## Crystals that contain cadmium, calculated band gaps

The band gaps of 6 crystals that contain cadmium in this table come from LDA calculations in GPAW with local orbitals. Atomic positions and cells were first relaxed with PBE+D3(BJ). Unlike the other columns, mean atomic mass needs no calculation beyond the formula.

| crystal | structure | band gap (eV) | mean atomic mass (u) |
|---|---|---|---|
| CdCl2 | CdI2 type | 3.2 | 61 |
| CdCl2 | P-4m2 | 2.6 | 61 |
| CdCl2 | fluorite | 1.2 | 61 |
| Zr2Cd2P3Cl3 | C2/m | 0.7 | 61 |
| MgCdSn2O4 | Pm | 0.5 | 55 |
| Zr2CdHgP3Cl3 | Cm | 0.3 | 69 |

Here the mean atomic mass says little about the band gap.

LDA tends to give band gaps smaller than those measured.